All 15 films that contain indium in the table were run with PBE+D3(BJ) in CP2K, and the columns give ionisation energy and band gap. Structures came from an earlier relaxation with PBE.

```
crystal             crystal structure    film  ionisation energy (eV)  band gap (eV)
InAs(11-20)                  wurtzite   6.5 Å                    5.11           1.09
CuInS2(11-20)                    P3m1   3.9 Å                    5.18           1.08
In2TeC(11-20)                     R3m   6.0 Å                    4.63           0.28
In4CdAs4S(11-20)                  R3m   8.7 Å                    5.06           0.89
GaInN2(100)                    Pmn2_1   6.8 Å                    5.55           0.89
GaInO3(0001)                      R-3  19.1 Å                    6.21           1.50
GaInAs2(11-20)                   P3m1   8.4 Å                    5.00           1.15
Al3In2As3P2(11-20)                R3m   8.2 Å                    5.38           1.31
AlIn4P5(100)                      I-4  18.5 Å                    4.39           1.01
In2O3(0001)                      R-3c   9.8 Å                    6.49           1.32
GaInSb2(11-20)                    R3m   4.5 Å                    4.88           1.03
GaInAsN(11-20)                    R3m   3.7 Å                    5.19           1.25
In2BAs3(11-20)                   P3m1   4.1 Å                    5.28           1.46
AlInAsP(11-20)                    R3m   8.2 Å                    5.32           1.37
Al2InAs2P(100)                   Imm2   8.2 Å                    5.37           1.26
```

For In2TeC(11-20) the band gap is 0.28 eV, the smallest in the set, whereas GaInO3(0001) reaches 1.50 eV, the largest. By and large, the band gap is larger for crystals whose ionisation energy is higher. Not every crystal follows the trend. For GaInN2(100) the ionisation energy is 5.55 eV, higher than the 5.00 eV of GaInAs2(11-20), and still its band gap (0.89 eV) is smaller than that of GaInAs2(11-20) (1.15 eV).